**Films that contain selenium: surface energy and mean nearest-neighbour distance**

Below are 8 films that contain selenium with their surface energy and mean nearest-neighbour distance. All values were calculated with PET-MAD-S 1.6 using UPET.

```
crystal,crystal structure,film,surface energy (J/m²),mean nearest-neighbour distance (Å)
Mg5Se2S3(010),Cm,8.2 Å,0.61,2.42
Zn2TeSe(11-20),R3m,6.3 Å,0.39,2.46
ZnCdSe2(11-20),P3m1,10.3 Å,0.31,2.47
Mg4CdSe5(11-20),R3m,6.4 Å,0.54,2.53
K2Au2GeSe4(010),Fddd,7.0 Å,0.21,2.59
CdPbSeS(11-20),R3m,8.1 Å,0.32,2.67
Pb3SeS2(100),C2/m,12.9 Å,0.30,2.81
Pb5Te2Se2S(11-20),R3m,4.4 Å,0.21,2.84
```

Where the mean nearest-neighbour distance is larger, the surface energy is mostly lower. Compare Pb3SeS2(100) with K2Au2GeSe4(010): mean nearest-neighbour distance 2.81 Å against 2.59 Å, surface energy 0.30 J/m² against 0.21 J/m². The mean nearest-neighbour distance of Pb3SeS2(100) is larger, yet its surface energy is higher. Averaged over the 3 crystals that contain lead, the surface energy is 0.28 J/m². For the remaining crystals it is 0.41 J/m².